### Calculated bulk modulus, transverse speed of sound and heat capacity at 300 K for crystals of space group Fm-3m

For 14 crystals of space group Fm-3m we computed the bulk modulus, transverse speed of sound and heat capacity at 300 K with PET-OMAD-S in UPET 0.3.1, and the results are collected in the table.

| crystal | bulk modulus (GPa) | transverse speed of sound (km/s) | isobaric heat capacity at 300 K (J/(K·mol of atoms)) |
|---|---|---|---|
| TaMo3 | 241.56 | 2.62 | 24 |
| Cs2NaYF6 | 35.67 | 2.07 | 24 |
| TiTaRh6 | 255.09 | 3.36 | 24 |
| Sc6InSnC2 | 101.67 | 4.22 | 22 |
| VMo3 | 240.49 | 2.94 | 23 |
| NbMo3 | 233.53 | 2.86 | 23 |
| Mg2FeH6 | 77.46 | 4.65 | 13 |
| NbW3 | 257.51 | 2.43 | 24 |
| Cr3W | 262.65 | 2.94 | 23 |
| V3W | 195.97 | 1.73 | 23 |
| Ba2ZnTeO6 | 126.26 | 3.03 | 22 |
| Sr6BiSbN2 | 51.31 | 2.85 | 24 |
| W3Mo | 286.87 | 2.56 | 24 |
| Sc6InSnB2 | 78.53 | 3.66 | 22 |

The highest transverse speed of sound belongs to Mg2FeH6 (4.65 km/s), the lowest transverse speed of sound to V3W (1.73 km/s). There is a tendency in the table: a higher heat capacity at 300 K mostly comes with a lower transverse speed of sound. Compare TiTaRh6 with V3W. Although TiTaRh6 has a higher heat capacity at 300 K (24 J/(K·mol of atoms) versus 23 J/(K·mol of atoms)), its transverse speed of sound is higher (3.36 km/s versus 1.73 km/s).